## Point defects in crystals that contain yttrium compared by density of states near the Fermi level and distance to the site's neighbours

The table below lists the density of states near the Fermi level and distance to the site's neighbours of 9 point defects in crystals that contain yttrium. I calculated all values with r2SCAN in VASP 6.6.1.

```
crystal	crystal structure	defect	DOS within 0.4 eV of the Fermi level (states/eV per atom)	mean distance to neighbours (Å)
YMg	CsCl type	Ag-doped, cell of 32 atoms	0.943	3.1160
YZrHCl	R3m	Bi-doped, cell of 28 atoms	0.520	3.0460
Y3Pd4	R-3	6.25% Au	0.501	2.9809
LaY3Se4	Pm-3m	Sr-doped, cell of 32 atoms	0.501	2.9165
YS	rock salt	Cl-doped, cell of 32 atoms	0.457	2.9040
YC2	I4/mmm	La-doped, cell of 24 atoms	0.260	2.7236
YRh2Ge2	I4/mmm	25% Si	0.446	2.3878
Ba2YCu3O8	P4/mmm	12.5% S	0.506	2.3636
YB6	Pm-3m	8.33% C	0.163	1.6582
```

I see a general tendency for the distance to the site's neighbours to be larger when the density of states near the Fermi level is higher. It is a tendency, not a law. The tendency does not hold for Ba2YCu3O8 with 12.5% S compared with Cl-doped YS. Although the density of states near the Fermi level of Ba2YCu3O8 with 12.5% S is higher (0.506 states/eV per atom against 0.457 states/eV per atom), its distance to the site's neighbours, 2.3636 Å, is smaller than the 2.9040 Å of Cl-doped YS. The highest density of states near the Fermi level in the table belongs to Ag-doped YMg, at 0.943 states/eV per atom, and the lowest to YB6 with 8.33% C, at 0.163 states/eV per atom.